Mean nearest-neighbour distance and Young's modulus, calculated with SevenNet-0 in SevenNet 0.13.0, for 18 crystals of space group C2/m. Values are below.

```
crystal     mean nearest-neighbour distance (Å)  Young's modulus (GPa)
La4PClO4                                   2.53                     50
NiBi2                                      2.72                     26
Sr2ZrNbO6                                  2.16                    151
Ti5Cr2N7                                   2.04                    226
Mg4ZnCdO6                                  2.10                    180
Mg5SnO6                                    2.13                    118
LuGaAg2O4                                  2.08                     91
Ni3Sn2Sb2                                  2.62                     38
TiMo2SnSe8                                 2.57                     34
NaLiSc2O4                                  2.18                    139
MgHfO3                                     1.97                     96
ZrTa2Ga9                                   2.70                     64
Zn2Al5                                     2.81                     43
Al5Cu3Ag2                                  2.50                     51
Mg3Zn2O5                                   2.13                    200
Ni4Pd                                      2.47                    163
BaYbMg4Bi4                                 3.04                     29
LaTaFe4Si4                                 2.34                    142
```

- Where the mean nearest-neighbour distance is larger, the Young's modulus is mostly lower.
- Not all pairs follow. For Ni4Pd, mean nearest-neighbour distance is 2.47 Å and Young's modulus is 163 GPa. For LuGaAg2O4, mean nearest-neighbour distance is 2.08 Å and Young's modulus is 91 GPa. So the larger mean nearest-neighbour distance comes with the higher Young's modulus here.
- A further exception is Mg3Zn2O5 versus MgHfO3. Mg3Zn2O5 has mean nearest-neighbour distance 2.13 Å and Young's modulus 200 GPa. MgHfO3 has mean nearest-neighbour distance 1.97 Å and Young's modulus 96 GPa. The larger mean nearest-neighbour distance goes with the higher Young's modulus here too.